## Density and volume per atom of crystals that contain zirconium

For 10 crystals that contain zirconium, the table gives the density and volume per atom as calculated with SevenNet-l3i5 in SevenNet. The mean atomic mass is not a calculated result but follows from the formula.

```
crystal        structure  density (g/cm³)  mean atomic mass (u)  volume per atom (Å³)
Zr2SiGeO8           Cmm2             5.17                 34.26                  11.0
ZrTi2Pb3O9          P4mm             7.27                 63.50                  14.5
ZrW3Si5               Cm             9.58                 87.02                  15.1
Ba4Zr2SnPbO12     I4/mmm             6.71                 62.48                  15.5
ZrHf3N2               Cc            11.50                109.12                  15.8
ZrPd6Mo             Pmm2            10.71                103.21                  16.0
ScZr2Hf2AlN2        P3m1             7.88                 79.92                  16.8
Zr3O                R-3c             6.61                 72.42                  18.2
Zr2TiZn             R-3m             6.21                 73.92                  19.8
Ba3Zr2S7          I4/mmm             4.14                 68.24                  27.4
```

- The highest density belongs to ZrHf3N2 at 11.50 g/cm³, the lowest density to Ba3Zr2S7 at 4.14 g/cm³.
- In most cases, a crystal with a higher mean atomic mass also has a higher density.
- One exception is Zr2TiZn compared with ZrTi2Pb3O9: a higher mean atomic mass (73.92 u against 63.50 u), but a lower density (6.21 g/cm³ against 7.27 g/cm³).
- Although the atoms of Zr2TiZn are heavier, its volume per atom of 19.8 Å³ against 14.5 Å³ for ZrTi2Pb3O9 more than makes up for it, so Zr2TiZn is the less dense of the two.